**Films with (11-20) faces: work function, surface energy and maximum atomic spin moment**

This entry lists 12 films with (11-20) faces together with their work function, surface energy and maximum atomic spin moment, which I obtained from PBE calculations in VASP.

```
crystal          crystal structure   film  work function (eV)  surface energy (J/m²)  max. spin moment of an atom (μB)
CrTe(11-20)              NiAs type  8.2 Å                 4.3                   0.45                              3.72
LiMnS2(11-20)                 R-3m  5.3 Å                 4.6                   0.59                              3.93
NaCrSeS(11-20)                 R3m  5.5 Å                 4.1                   0.71                              3.08
NdY(11-20)                    R-3m  3.6 Å                 2.8                   0.96                              3.46
TiMnSb2(11-20)               P-3m1  8.0 Å                 4.4                   0.97                              3.70
Ni2Pd(11-20)                 P-3m1  5.3 Å                 4.6                   1.79                              0.86
FeNiPt(11-20)                 P3m1  6.7 Å                 4.6                   1.93                              3.06
Fe3Co2Ni(11-20)              P-3m1  4.0 Å                 4.7                   2.02                              2.93
CoNiCu(11-20)                 P3m1  3.8 Å                 4.4                   2.04                              1.92
FeCoNi(11-20)                 P3m1  6.0 Å                 4.8                   2.12                              2.81
CoIr(11-20)                   R-3m  8.0 Å                 4.6                   2.56                              1.80
TiWCN(11-20)                  P3m1  7.3 Å                 4.3                   2.97                              0.13
```

On the whole, the maximum atomic spin moment is smaller where the surface energy is higher. FeCoNi(11-20) does not fit this: its surface energy is higher than that of Ni2Pd(11-20) (2.12 J/m² against 1.79 J/m²), yet its maximum atomic spin moment is larger (2.81 μB against 0.86 μB). A further exception appears when I compare TiMnSb2(11-20) with NaCrSeS(11-20). TiMnSb2(11-20) has the higher surface energy of the two, 0.97 J/m² against 0.71 J/m², yet the maximum atomic spin moment of TiMnSb2(11-20) is larger, with 3.70 μB against 3.08 μB for NaCrSeS(11-20).